For 9 films with (010) faces, the table shows the band gap, electron affinity and ionisation energy. These were obtained from PBE0@PBE calculations in GPAW 26.7.0. The structures used here come from an earlier relaxation with PBEsol.

| crystal | crystal structure | film | band gap (eV) | electron affinity (eV) | ionisation energy (eV) |
|---|---|---|---|---|---|
| Ga3SbAsP(010) | Cm | 8.1 Å | 2.2 | 3.41 | 5.6 |
| InI(010) | Cmcm | 18.7 Å | 2.2 | 2.83 | 5.1 |
| Al3AsP2(010) | Imm2 | 11.8 Å | 2.3 | 3.96 | 6.3 |
| AlGa2AsP2(010) | Cm | 7.8 Å | 2.6 | 3.59 | 6.2 |
| Rb2S(010) | Pnma | 10.1 Å | 3.1 | 0.85 | 4.0 |
| AlGaB2N4(010) | Cm | 5.7 Å | 4.5 | 2.15 | 6.6 |
| Si2N2O(010) | Cmc2_1 | 5.5 Å | 4.8 | 2.85 | 7.7 |
| ZrHfO4(010) | P2_1/m | 7.2 Å | 6.3 | 1.09 | 7.4 |
| BaCl2(010) | Pnma | 7.0 Å | 7.3 | 1.17 | 8.5 |

At the top of the range in ionisation energy stands BaCl2(010), with 8.5 eV. At the bottom stands Rb2S(010), with 4.0 eV. In most cases, a larger band gap goes with a higher ionisation energy. Compare Rb2S(010) with Ga3SbAsP(010). The band gap is larger for Rb2S(010) (3.1 eV) than for Ga3SbAsP(010) (2.2 eV). Still, the ionisation energy of Rb2S(010) is lower, at 4.0 eV against 5.6 eV.